Elastic constant C33 and elastic constant C11 for a set of crystals of space group P4mm

The table lists elastic constant C33 and elastic constant C11 for 13 crystals of space group P4mm. All values were obtained from PET-OMat-S calculations in UPET.

```json
[
  {"crystal": "Mn2Ni3Ir3", "C33 (GPa)": 273, "C11 (GPa)": 318},
  {"crystal": "Hf2TaWN2", "C33 (GPa)": 220, "C11 (GPa)": 361},
  {"crystal": "MnCo2Ni", "C33 (GPa)": 199, "C11 (GPa)": 248},
  {"crystal": "Al3NiCuIr", "C33 (GPa)": 198, "C11 (GPa)": 239},
  {"crystal": "TiAlCoCu", "C33 (GPa)": 185, "C11 (GPa)": 181},
  {"crystal": "HfAlCu2", "C33 (GPa)": 166, "C11 (GPa)": 150},
  {"crystal": "SrV2C2", "C33 (GPa)": 139, "C11 (GPa)": 267},
  {"crystal": "Cu3Se2", "C33 (GPa)": 111, "C11 (GPa)": 112},
  {"crystal": "Hf2Si2PI", "C33 (GPa)": 79, "C11 (GPa)": 191},
  {"crystal": "RbTi2PC", "C33 (GPa)": 64, "C11 (GPa)": 109},
  {"crystal": "SrIn2Si2", "C33 (GPa)": 52, "C11 (GPa)": 61},
  {"crystal": "SrY2Si2", "C33 (GPa)": 37, "C11 (GPa)": 64},
  {"crystal": "CsTlICl", "C33 (GPa)": 15, "C11 (GPa)": 19}
]
```

The data show a tendency for elastic constant C11 to be higher where elastic constant C33 is higher. This does not hold for Al3NiCuIr and SrV2C2: Al3NiCuIr has the higher elastic constant C33 (198 GPa against 139 GPa), but its elastic constant C11 is lower (239 GPa against 267 GPa). An additional deviation involves HfAlCu2 and Hf2Si2PI. Despite a higher elastic constant C33 of 166 GPa against 79 GPa for Hf2Si2PI, HfAlCu2 has an elastic constant C11 of 150 GPa, which is lower than the value of 191 GPa for Hf2Si2PI. With 273 GPa, the elastic constant C33 of Mn2Ni3Ir3 is the highest in the set. At the other end, CsTlICl has 15 GPa. Among the 3 crystals that contain nickel, the mean elastic constant C33 is 223 GPa. For all others it is 107 GPa.